## Results for crystals of space group P3: formation energy, volume per atom and band gap

This table collects the formation energy, volume per atom and band gap of 10 crystals of space group P3. Each value was calculated in VASP with PBEsol.

```
crystal        formation energy (eV/atom)  volume per atom (Å³)  band gap (eV)
Ba2SrSi6N2O12                      -2.783                 13.32           4.62
HfSi2GeO8                          -2.667                 18.74           4.56
ZrSi2GeO8                          -2.640                 18.82           4.60
TiSi2GeO8                          -2.601                 17.89           4.33
Ti2GeSnO8                          -2.266                 23.00           3.63
Ta3NbCr2N6                         -1.029                 10.54           0.00
Ta3Nb3CN2                          -0.949                 13.29           0.00
Na6Se5O                            -0.840                 24.38           0.00
AlGa4InN6                          -0.664                 11.80           1.75
Ni3SeS                             -0.381                 13.69           0.00
```

Crystals with a higher formation energy tend to have a smaller band gap. One counterexample is AlGa4InN6, whose formation energy of -0.664 eV/atom is higher than that of Ta3NbCr2N6 (-1.029 eV/atom). Its band gap of 1.75 eV is nevertheless larger than the 0.00 eV found for Ta3NbCr2N6. When one element is exchanged for the next member further down its group, as in TiSi2GeO8 4.33 eV, ZrSi2GeO8 4.60 eV, HfSi2GeO8 4.56 eV, the band gap changes direction along the way.

Band gaps calculated with PBEsol are usually smaller than measured ones.